In the following table I have gathered the densities of states near the Fermi level of 13 crystals of two elements, which were obtained from WC calculations carried out in FLEUR. The crystal structures used here had already been relaxed with PBE before these calculations were carried out. While the other values come from the calculations, the mean atomic mass is fixed by the formula of each crystal.

| crystal | DOS within 0.2 eV of the Fermi level (states/eV per atom) | mean atomic mass (u) |
|---|---|---|
| WC (WC type) | 0.15 | 97.93 |
| InIr (CsCl type) | 0.62 | 153.52 |
| CoAg (R-3m) | 1.06 | 83.40 |
| Mg7Ti (Fm-3m) | 0.60 | 27.25 |
| W3Mo5 (Im-3m) | 0.57 | 128.91 |
| NdO (zinc blende) | 5.76 | 80.12 |
| WMo (Imma) | 0.54 | 139.90 |
| TiSi (Pnma) | 0.32 | 37.98 |
| Cu3Pt (Cu3Au type) | 0.45 | 96.43 |
| CuAu2 (P-3m1) | 0.30 | 152.50 |
| TaN (wurtzite) | 0.22 | 97.48 |
| TiW4 (C2/m) | 0.63 | 156.65 |
| W2Mo3 (C2/m) | 0.58 | 131.11 |

At 5.76 states/eV per atom, the density of states near the Fermi level of NdO is the highest in the table, whereas WC has the lowest density of states near the Fermi level, with 0.15 states/eV per atom. The density of states near the Fermi level does not follow the mean atomic mass in any obvious pattern across this set of crystals.